Here we look at 8 crystals of space group I4_1/a that contain oxygen. Their lattice parameter c and volume per atom, given in the table, come from calculations with PW91 carried out in SIESTA 5.4.2. The mean atomic mass is fixed by the formula, so it is not among the calculated results.

```
crystal	mean atomic mass (u)	c (Å)	volume per atom (Å³)
CaAu2O4	71.1	10.17	13.3
SrAu2O4	77.9	10.31	14.4
BaAu2O4	85.0	10.42	15.7
HfTiO4	48.4	10.50	10.8
ZrSiO4	30.6	10.60	10.1
LuVO4	48.3	11.12	11.6
AgTcO4	44.8	11.85	14.0
KIO4	38.3	12.92	18.0
```

The lattice parameter c and the mean atomic mass tend to move in opposite directions: where the lattice parameter c is larger, the mean atomic mass is usually lower. A case that runs against it is BaAu2O4, whose lattice parameter c of 10.42 Å exceeds the 10.17 Å of CaAu2O4, while its mean atomic mass of 85.0 u is higher than the value for CaAu2O4, 71.1 u.